# Computed maximum shift of a host atom and outward shift of the neighbours for a set of point defects in crystals that contain silicon

Listed below are 9 point defects in crystals that contain silicon and their maximum shift of a host atom and outward shift of the neighbours, each computed in Quantum ESPRESSO 7.5 with PBEsol.

```
crystal,crystal structure,defect,max. shift of a host atom (Å),mean outward shift of neighbours (Å)
SiO2,P3_221,"O vacancy, cell of 26 atoms",0.51,-0.306
Si3N4,P6_3/m,"N vacancy (site 1 of 2), cell of 27 atoms",0.10,-0.093
TiSi3O8,Cmmm,"O vacancy (site 1 of 3), cell of 23 atoms",0.28,-0.061
Ni6SiGe,P4/mmm,"Ni vacancy (next to 8 Ni and 4 Si), cell of 31 atoms",0.06,-0.037
CoSi,P2_13,"Si-on-Co antisite, cell of 32 atoms",0.14,0.023
Co3NiSi8,Cmmm,"Ni-on-Co antisite (site 2 of 2), cell of 24 atoms",0.03,0.025
Si2GeN4,P2_1/m,"Ge vacancy, cell of 27 atoms",0.14,0.074
Si2Ge3SnN8,Pm,"Ge vacancy (site 2 of 3), cell of 27 atoms",0.42,0.160
Si2CO6,C2,"Si-on-C antisite, cell of 36 atoms",0.23,0.217
```

The maximum shifts of a host atom range from 0.03 Å for the Ni-on-Co antisite in Co3NiSi8 to 0.51 Å for the O vacancy in SiO2. Within this set, the outward shift of the neighbours cannot be inferred from the maximum shift of a host atom in any clear way. Separating the 3 crystals that contain oxygen from the others gives mean maximum shifts of a host atom of 0.34 Å and 0.15 Å, respectively.